## Table of minimum direct gaps for crystals of three elements

We ran PBE calculations in FLEUR for 12 crystals of three elements and report their minimum direct gaps in the following table. All structures were first relaxed with rVV10 and then used as they were. The column with the mean atomic mass needs no calculation, since the formula fixes it.

\begin{tabular}{lrrr}
\hline
crystal & structure & minimum direct gap (eV) & mean atomic mass (u) \\
\hline
GeSb4Te7 & P-3m1 & 0.2 & 121.1 \\
GeSb2S4 & R3m & 0.2 & 63.5 \\
Ge2Sb2Te5 & P-3m1 & 0.4 & 114.1 \\
GeSnTe2 & Pmn2\_1 & 0.4 & 111.6 \\
Pb2SeS & P4/nmm & 0.5 & 131.4 \\
GeBi2Te4 & R-3m & 0.5 & 143.0 \\
Sc2Ge2Te5 & P-3m1 & 0.8 & 97.0 \\
Y2Ge2Te5 & P-3m1 & 0.9 & 106.8 \\
Ge2SeS & Pmn2\_1 & 1.2 & 64.1 \\
In2ICl & Amm2 & 1.3 & 98.0 \\
CdSnO2 & P4/nmm & 1.4 & 65.8 \\
Tl2ICl & Amm2 & 1.7 & 142.8 \\
\hline
\end{tabular}

We see no clear connection between the mean atomic mass and the minimum direct gap among these crystals.